**Distance to the site's neighbours and change in volume per atom for a set of point defects in crystals that contain germanium**

This table holds calculated distance to the site's neighbours and change in volume per atom for 10 point defects in crystals that contain germanium. The method is PET-OMat-S, the program UPET.

| crystal | crystal structure | defect | mean distance to neighbours (Å) | change in volume (%) |
|---|---|---|---|---|
| Si2GeN4 | spinel | S-doped, cell of 28 atoms | 2.1809 | 4.687 |
| GeO2 | P3_121 | Zn-doped, cell of 27 atoms | 1.9051 | 1.527 |
| SiGe5N8 | R-3m | Ga-doped, cell of 28 atoms | 1.9512 | 0.914 |
| Na2ZnGeO4 | C2/m | Ga-doped, cell of 32 atoms | 2.0555 | 0.875 |
| Ni2Pd2SiGe3 | Pm | 12.5% Mn, +3% biaxial strain in the (001) plane | 2.6789 | 0.402 |
| Si2GeC | Cm | As-doped, cell of 24 atoms | 2.3832 | 0.287 |
| Ru5Si4Ge | R-3m | 8.33% Al | 2.5835 | 0.155 |
| Si3GeSn | R3m | P-doped, cell of 30 atoms | 2.4504 | 0.037 |
| NiPt3SiGe3 | Pm | 16.7% Pd | 2.7350 | -0.070 |
| Ge | diamond | 6.25% Li | 2.7534 | -1.140 |

At 4.687 %, the change in volume per atom of S-doped Si2GeN4 is the largest in the table. At -1.140 %, that of Ge with 6.25% Li is the smallest. Crystals with a larger distance to the site's neighbours mostly have a smaller change in volume per atom. One exception is S-doped Si2GeN4. Its distance to the site's neighbours is larger than that of Ga-doped SiGe5N8, 2.1809 Å against 1.9512 Å, but its change in volume per atom is larger, 4.687 % against 0.914 %. One more counterexample is given by Ni2Pd2SiGe3 with 12.5% Mn and P-doped Si3GeSn. The distance to the site's neighbours of Ni2Pd2SiGe3 with 12.5% Mn, 2.6789 Å, is larger than the 2.4504 Å of P-doped Si3GeSn, yet the change in volume per atom of Ni2Pd2SiGe3 with 12.5% Mn, 0.402 %, is larger than the 0.037 % of P-doped Si3GeSn.